For 15 crystals of space group P3m1 I calculated the transverse speed of sound and elastic constant C11 with Stillinger-Weber, using LAMMPS, and collected the results below.

| crystal | transverse speed of sound (km/s) | C11 (GPa) |
|---|---|---|
| HgCdTe2 | 1.6 | 67 |
| ZnCd2Hg3Te6 | 1.6 | 71 |
| Cd4Hg2Te3Se3 | 1.8 | 77 |
| ZnCdTe2 | 1.9 | 83 |
| ZnHg3Se4 | 1.6 | 89 |
| Cd2HgSe2S | 2.1 | 97 |
| Zn4Te3Se | 2.2 | 102 |
| Cd3HgSeS3 | 2.4 | 109 |
| Cd4Hg2SeS5 | 2.4 | 110 |
| Zn2CdTeSe2 | 2.2 | 113 |
| Cd4SeS3 | 2.8 | 113 |
| Zn5Hg3SeS7 | 2.2 | 126 |
| Zn4TeSe3 | 2.4 | 140 |
| Zn8TeSe3S4 | 2.7 | 149 |
| Zn7HgTe2S6 | 2.6 | 175 |

Splitting the table: 7 crystals contain sulfur, and their mean transverse speed of sound is 2.5 km/s, against 1.9 km/s for the remaining ones. Crystals with a higher transverse speed of sound mostly have a higher elastic constant C11 as well, though not in every case. This does not hold for Cd3HgSeS3 and Zn5Hg3SeS7, though: the transverse speed of sound of Cd3HgSeS3 is higher (2.4 km/s compared with 2.2 km/s), yet its elastic constant C11 is lower than that of Zn5Hg3SeS7 (109 GPa compared with 126 GPa). Not all of these crystals are necessarily makeable, and these calculations can't settle that. Some exist only on paper.